**A table of net spin moments per atom for crystals of four elements**

For 11 crystals of four elements, we calculate the net spin moments per atom with LDA, running the calculations in SIESTA, and collect the results in the table below. A prior relaxation with PBEsol fixes the crystal structures used here. We take the mean atomic mass straight from each formula rather than from the calculations.

```
crystal      structure  mean atomic mass (u)  net moment per atom (μB)
LiTiCrO4          Imma                  24.4                     0.000
ZrTiMo2O8         C222                  38.2                     0.275
TiVSn2S8          C2/m                  49.4                     0.081
ZrHfV2S8            P1                  52.3                     0.167
Sr2FeBiO6        Fm-3m                  53.6                     0.292
Mn2FeCoNi12       Pmmm                  58.1                     1.127
MnFeCoNi9         Amm2                  58.2                     1.095
Mn3Fe3GeSn        P3m1                  65.5                     1.309
Fe3Co3Ni5Pt         Pm                  69.4                     1.337
Fe3Ni5PdPt3       Pmmm                  96.1                     1.125
MnInNiAu         P-43m                 106.4                     0.986
```

Where the mean atomic mass is higher, the net spin moment per atom tends to be larger too. With a mean atomic mass of 106.4 u, MnInNiAu outranks Mn2FeCoNi12 at 58.1 u. Its net spin moment per atom, however, comes out smaller: 0.986 μB for MnInNiAu against 1.127 μB for Mn2FeCoNi12.

Fe3Ni5PdPt3 and Mn3Fe3GeSn break the pattern too. Fe3Ni5PdPt3 has the higher mean atomic mass, 96.1 u against 65.5 u, yet its net spin moment per atom of 1.125 μB is smaller than the 1.309 μB of Mn3Fe3GeSn. Fe3Co3Ni5Pt has the largest net spin moment per atom in the table, 1.337 μB, while LiTiCrO4 has the smallest, 0.000 μB.

Some of these crystals exist only on paper, and calculations of this kind do not reveal which of them can be made.